For 9 crystals that contain zirconium, the elastic constant C33 and bulk modulus given below were calculated with MACE-MPA-0 using MACE.

```
crystal,structure,C33 (GPa),bulk modulus (GPa)
SrZrAg2Sn2,R3m,99,64
Zr5Mn5Si6,P31m,159,101
Zr3Al3Cu2Pt,P-62m,169,115
Zr5Al2C3,R-3m,295,155
Zr5C2O3,R-3m,295,224
Sr2ZrNbO6,P4/m,321,146
ZrHf4C4N,R3m,519,280
ZrHf2CN2,I4/mmm,548,275
ZrNb2CN2,I4/mmm,554,291
```

Crystals with a higher elastic constant C33 mostly have a higher bulk modulus as well. The tendency does not hold for Sr2ZrNbO6 and Zr5C2O3. Although Sr2ZrNbO6 has the higher elastic constant C33, 321 GPa compared with 295 GPa, its bulk modulus of 146 GPa is lower than the 224 GPa of Zr5C2O3. Of the crystals listed, 3 contain nitrogen. Their mean bulk modulus is 282 GPa, compared with 134 GPa for the others. Among these crystals, SrZrAg2Sn2 has the lowest bulk modulus, 64 GPa, while that of ZrNb2CN2 is highest, 291 GPa.

Calculations of this kind do not show whether all of these crystals can be made. Some of them exist only on paper.